Calculated volume per atom and density of crystals of four elements

This table holds calculated volume per atom and density for 11 crystals of four elements. The calculations used MACE-MPA-0 as implemented in MACE 0.3.16.

```
crystal              volume per atom (Å³)  density (g/cm³)
VCr2AlO6 (R3)                       10.00             4.61
MgZn4GeO6 (P3m1)                    13.10             4.80
Mg2Zn3Hg3S8 (P3m1)                  23.40             4.89
Li3Ni2SbO6 (C2/m)                    9.74             5.06
KLi2AuO2 (I4mm)                     14.80             5.27
KZr2BiO6 (I-42m)                    14.23             6.14
ZrHf2GeO8 (P2)                      13.53             6.63
La2VCuO6 (P4/mmm)                   12.08             6.71
AlIn5Ag6O12 (P-31m)                 14.73             6.76
TiTaNi2Si4 (P2/m)                   13.59             7.00
Ta3Nb4VN8 (Cm)                      10.71            10.44
```

For Mg2Zn3Hg3S8 the volume per atom is 23.40 Å³, the largest volume per atom listed. For Li3Ni2SbO6 it is 9.74 Å³, the smallest volume per atom listed. Sorting by the density gives no recognizable order in the volume per atom. Density equals the mean atomic mass divided by the volume per atom. With mass in u and volume in Å³, multiply by 1.6605 to get g/cm³. MgZn4GeO6 and Mg2Zn3Hg3S8 have nearly the same density (4.80 g/cm³ and 4.89 g/cm³) but clearly different volume per atom (13.10 Å³ and 23.40 Å³).

Not all crystals here are known to be makeable. Some exist only as calculated structures.